**Crystals of space group Pmc2_1 that contain sulfur compared by formation energy and mean nearest-neighbour distance**

Below are formation energy and mean nearest-neighbour distance of 10 crystals of space group Pmc2_1 that contain sulfur. None of the values is measured. They were computed in GPAW 26.7.0 with PBEsol. The formula determines the mean atomic mass. No calculation was involved.

```
crystal    formation energy (eV/atom)  mean nearest-neighbour distance (Å)  mean atomic mass (u)
KHS                            −0.756                               1.9518                 24.06
Cu3PS4                         −0.204                               2.1543                 43.73
Ti2SeS                         −1.359                               2.4484                 51.69
Fe2SeS                         −0.312                               2.1853                 55.68
Zn2SeS                         −0.740                               2.3502                 60.45
Ge2SeS                         −0.255                               2.4916                 64.07
CuAgAs2S2                      −0.114                               2.3027                 64.23
GeSnSeS                        −0.381                               2.5115                 75.59
Sn2SeS                         −0.449                               2.6846                 87.11
Cs2HgTeS                       −0.817                               2.8918                125.21
```

Cs2HgTeS has the largest mean nearest-neighbour distance in the table: 2.8918 Å. KHS has the smallest: 1.9518 Å. The trend is positive. A larger mean nearest-neighbour distance usually comes with a higher mean atomic mass. Not every pair fits. For Ti2SeS, the mean nearest-neighbour distance is 2.4484 Å, larger than the 2.3027 Å of CuAgAs2S2. Its mean atomic mass of 51.69 u is lower than the 64.23 u of CuAgAs2S2.